The numbers below are calculated, not measured. They give formation energy, elastic constant C12 and shear modulus for 10 crystals of space group P-3m1, from PET-OMat-S runs in UPET.

```
crystal      formation energy (eV/atom)  C12 (GPa)  shear modulus (GPa)
Na4PdPtC4                       -0.0641      20.42                 22.7
BaCa2S3                         -2.0897      28.66                 31.7
InCuSn2                          0.0233      37.36                 12.5
KIrS2                           -0.7081      41.76                 39.9
Co2Ni9Pt                        -0.0092     134.85                 92.2
Co3Pd                            0.0715     136.34                 77.3
MnCo2CuGe2                      -0.1180     137.53                 40.5
Al6Co2RhIr3                     -0.8674     142.45                 87.2
CrMo5N6                         -0.4960     165.43                199.3
HfRu2N3                         -0.2630     237.66                145.5
```

If you sort by shear modulus, the elastic constant C12 mostly rises along with it. A higher shear modulus tends to mean a higher elastic constant C12. MnCo2CuGe2 and Co2Ni9Pt are a counterexample. With 92.2 GPa against 40.5 GPa, Co2Ni9Pt has the higher shear modulus. But its elastic constant C12 is lower: 134.85 GPa, against 137.53 GPa for MnCo2CuGe2.